Calculated net spin moments per atom of crystals that contain iron

Using SIESTA, we computed the net spin moments per atom of 14 crystals that contain iron at the PBE level. The results are listed in the table. The mean atomic mass is determined by the composition and is therefore not an outcome of the calculations.

\begin{tabular}{lrrr}
\hline
crystal & structure & mean atomic mass (u) & net moment per atom (μB) \\
\hline
Mg6CdFeO8 & P4/mmm & 27.6 & 0.3 \\
KFe2S6 & Fd-3m & 38.1 & 0.5 \\
Sr2FeO3F & P4/nmm & 42.6 & 0.6 \\
Fe3GeS4O & P-6m2 & 42.7 & 1.3 \\
Al3FeCo4 & Im-3m & 46.6 & 0.6 \\
Mn6FeNi7 & P4/mmm & 56.9 & 2.2 \\
FeCo & WC type & 57.4 & 2.1 \\
MnFeAs & P4/nmm & 61.9 & 0.0 \\
Fe2NiPtB2 & Fmm2 & 64.5 & 0.8 \\
MnFeNi3Pd3 & P4mm & 75.8 & 1.2 \\
MnFeNiPt & P4mm & 91.1 & 2.0 \\
FeSb2 & Pnnm & 99.8 & 0.3 \\
La4Mn2FeCoSn4 & I-42m & 104.6 & 0.9 \\
FeAu7 & Im-3m & 179.3 & 0.4 \\
\hline
\end{tabular}

The mean atomic mass and the net spin moment per atom vary largely independently of one another in the present data. Values of the net spin moment per atom span the interval between 0.0 μB, found for MnFeAs, and 2.2 μB, found for Mn6FeNi7. Separating the 4 crystals that contain nickel from the rest gives mean values of the net spin moment per atom of 1.6 μB and 0.7 μB, respectively.